Calculated density and band gap of crystals that contain hydrogen

For 15 crystals that contain hydrogen, the table gives the density and band gap as HSE06+D3 calculations in VASP yield them. Unlike the other columns, the mean atomic mass needs no calculation, since the formula fixes it. Whether all of these crystals can be made is a question that calculations of this kind do not answer, and some of them exist only on paper.

| crystal | density (g/cm³) | mean atomic mass (u) | band gap (eV) |
|---|---|---|---|
| H3C4S (P2_1/c) | 1.4 | 10.4 | 3.49 |
| H2C9S2I2N2 (P-1) | 2.6 | 26.8 | 2.19 |
| HgH4C3I2N (P-1) | 4.1 | 46.2 | 3.48 |
| TeH5C9ClO (P-1) | 2.3 | 17.2 | 1.56 |
| H3C4S3N (P2_1/c) | 1.7 | 14.7 | 1.27 |
| TeH6C8 (P2_1) | 2.1 | 15.3 | 2.78 |
| H4CN2O (P2_1/c) | 1.4 | 7.5 | 6.31 |
| CdH6C2 (P2_1/c) | 2.4 | 15.8 | 4.86 |
| H4C5 (P2_1/c) | 1.2 | 7.1 | 4.00 |
| H4CN2O (Pnma) | 1.5 | 7.5 | 6.91 |
| H6C8O (P2_1) | 1.3 | 7.9 | 3.67 |
| AsH2C8SF3 (P-1) | 2.2 | 17.5 | 1.79 |
| H2C9S2N2Cl2 (P-1) | 1.9 | 16.1 | 2.01 |
| HC5SIO (P2_1/c) | 2.5 | 26.2 | 2.01 |
| MoH3F3 (R3m) | 4.5 | 22.3 | 4.15 |

A higher mean atomic mass usually goes with a higher density, although the trend is not strict. H2C9S2I2N2 and MoH3F3 run against this trend: H2C9S2I2N2 has the higher mean atomic mass (26.8 u against 22.3 u), yet its density is lower, 2.6 g/cm³ against 4.5 g/cm³. H2C9S2I2N2 has heavier atoms than MoH3F3 and is still the less dense crystal. Each atom occupies 16.823 Å³ on average, compared with 8.286 Å³, and this accounts for the difference. MoH3F3 has the highest density in the table, 4.5 g/cm³, and H4C5 the lowest, 1.2 g/cm³.